**Calculated band gaps for crystals that contain arsenic**

The table gives band gaps of 7 crystals that contain arsenic. These are calculated values, obtained with MS2 in GPAW 26.7.0. The input structures had already been relaxed using PBEsol. Note on the mass column: it is taken from the formula and was not calculated.

```
crystal            band gap (eV)  mean atomic mass (u)
Cd2AsCl (P3m1)               0.0                  83.8
Ga5InSb2AsP3 (Pm)            0.6                  72.9
Al4SbAsP2 (Pmm2)             0.8                  45.8
CeIrAs (P6_3/mmc)            0.0                 135.8
SnPbAs2 (R3m)                0.0                 118.9
AlInAsP (Pmm2)               1.4                  61.9
LiBeAs (P4/nmm)              1.3                  30.3
```

The 3 crystals that contain phosphorus have a mean band gap of 0.9 eV. The others average 0.3 eV. Sorting by band gap roughly reverses the order by mean atomic mass. A larger band gap mostly means a lower mean atomic mass. Compare AlInAsP and Al4SbAsP2. Band gap: 1.4 eV and 0.8 eV. Mean atomic mass: 61.9 u and 45.8 u. So AlInAsP has the larger band gap but the higher mean atomic mass.